Gallium vacancies and their maximum gap near the Fermi level and defect formation energy

Below are the maximum gap near the Fermi level and defect formation energy of 14 gallium vacancies. All values come from PBE+D3(BJ) calculations run in GPAW.

| crystal | crystal structure | defect | max. gap near the Fermi level (eV) | defect formation energy (eV) |
|---|---|---|---|---|
| GaS | R-3m | Ga vacancy, +2.4% biaxial strain in the (0001) plane, cell of 51 atoms | 0.990 | 1.090 |
| Ga3InS4 | P3m1 | Ga vacancy (site 1 of 3), cell of 31 atoms | 0.753 | 2.682 |
| Ga4SeS3 | P3m1 | Ga vacancy (site 1 of 4), cell of 31 atoms | 0.760 | 2.673 |
| Ga3InSe4 | P3m1 | Ga vacancy (site 1 of 3), −1% biaxial strain in the (0001) plane, cell of 31 atoms | 0.536 | 2.492 |
| GaInSe2 | R3m | Ga vacancy, cell of 27 atoms | 0.739 | 2.053 |
| Ga2SeS | P3m1 | Ga vacancy (site 8 of 8), cell of 47 atoms | 0.302 | 3.066 |
| Ga2TeSe | R3m | Ga vacancy (next to 1 Ga and 3 Te), cell of 27 atoms | 0.453 | 2.155 |
| Ga2In2Se3S | P3m1 | Ga vacancy (site 2 of 2), cell of 31 atoms | 0.397 | 2.363 |
| GaSe | R3m | Ga vacancy (site 1 of 2), +2% biaxial strain in the (0001) plane, cell of 63 atoms | 0.446 | 1.259 |
| Ga3InTe4 | P3m1 | Ga vacancy (site 2 of 3), cell of 31 atoms | 0.310 | 1.827 |
| Ga4TeSe2S | P3m1 | Ga vacancy (site 4 of 4), cell of 31 atoms | 0.780 | 2.505 |
| Ga4TeSe3 | P3m1 | Ga vacancy (site 3 of 4), cell of 31 atoms | 0.362 | 2.466 |
| Ga8Se7S | P3m1 | Ga vacancy (site 5 of 8), cell of 47 atoms | 0.272 | 2.578 |
| GaIn3Se4 | P3m1 | Ga vacancy, cell of 31 atoms | 0.238 | 2.271 |

Across these crystals, defect formation energy does not follow maximum gap near the Fermi level in any obvious way. At 0.990 eV, the maximum gap near the Fermi level of the Ga vacancy in GaS is the largest in the set, while the Ga vacancy in GaIn3Se4 comes lowest with 0.238 eV. For the Ga vacancy in Ga2TeSe and the Ga vacancy in GaSe, the maximum gap near the Fermi level is about the same (0.453 eV, 0.446 eV), while the defect formation energy differs clearly (2.155 eV, 1.259 eV).